### Effective hole mass and formation energy of crystals that contain barium: calculated values

The table lists the effective hole mass and formation energy of 14 crystals that contain barium, which I calculated with PBE in VASP.

| crystal | structure | hole mass (mₑ) | formation energy (eV/atom) |
|---|---|---|---|
| BaSrAg4O4 | C2 | 0.763 | −1.1576 |
| BaLi4N2 | I4_1/amd | 2.104 | −0.4111 |
| BaSr2Sn3O9 | P-3m1 | 1.027 | −2.1822 |
| BaCaTi2O6 | P-6m2 | 3.129 | −2.8557 |
| Ba2Se3S | P1 | 1.210 | −1.4153 |
| Ba2TaGaO6 | P4/mmm | 1.397 | −2.6771 |
| Ba3ZrTiSnO9 | Amm2 | 1.357 | −2.8542 |
| Ba2Ta2O7 | Fd-3m | 1.125 | −2.9195 |
| Ba2TiPbO6 | Fm-3m | 1.166 | −2.3790 |
| Ba3SrMn4O12 | P-3m1 | 2.373 | −2.2570 |
| Ba3Mg2ZnB3O9F3 | R3 | 2.333 | −2.8402 |
| BaSn2PbO6 | Amm2 | 1.577 | −1.7724 |
| Ba3Nb2PbO9 | P-3m1 | 0.611 | −2.6388 |
| BaHfMn2O6 | R3 | 2.328 | −2.3924 |

At the top of the range in formation energy is BaLi4N2 with −0.4111 eV/atom, at the bottom Ba2Ta2O7 with −2.9195 eV/atom. Across these crystals, the formation energy shows no clear dependence on the effective hole mass.